## On the minimum direct gaps of crystals of two elements

The following table contains the minimum direct gaps of 9 crystals of two elements. These values were obtained by calculation with PBE, run in VASP. No calculation was needed for the mean atomic mass, which was derived from the formula of each crystal.

```
crystal  structure  minimum direct gap (eV)  mean atomic mass (u)
BeO      rock salt                      8.3                  12.5
LuF3     ReO3 type                      7.6                  58.0
Sc2O3        P-3m1                      3.8                  27.6
Al2S3         P6_1                      3.3                  30.0
GeC         P6_3mc                      3.1                  42.3
Cr2O3         R-3c                      1.6                  30.4
Al2Te3        P6_1                      1.5                  87.4
In2O3          R-3                      1.1                  55.5
Al2Se3        C2/m                      0.8                  58.2
```

Crystals with a higher mean atomic mass tended to have a smaller minimum direct gap. Compared with Cr2O3, LuF3 had a higher mean atomic mass, 58.0 u against 30.4 u, and yet a larger minimum direct gap, 7.6 eV against 1.6 eV, contrary to the tendency. For LuF3 and Al2Se3, the mean atomic mass was close (58.0 u and 58.2 u), whereas the minimum direct gap was not: 7.6 eV for LuF3 and 0.8 eV for Al2Se3. The 3 crystals that contain aluminium had a mean minimum direct gap of 1.9 eV, compared with 4.2 eV for the others. The largest minimum direct gap in the table was that of BeO (8.3 eV), and the smallest was that of Al2Se3 (0.8 eV).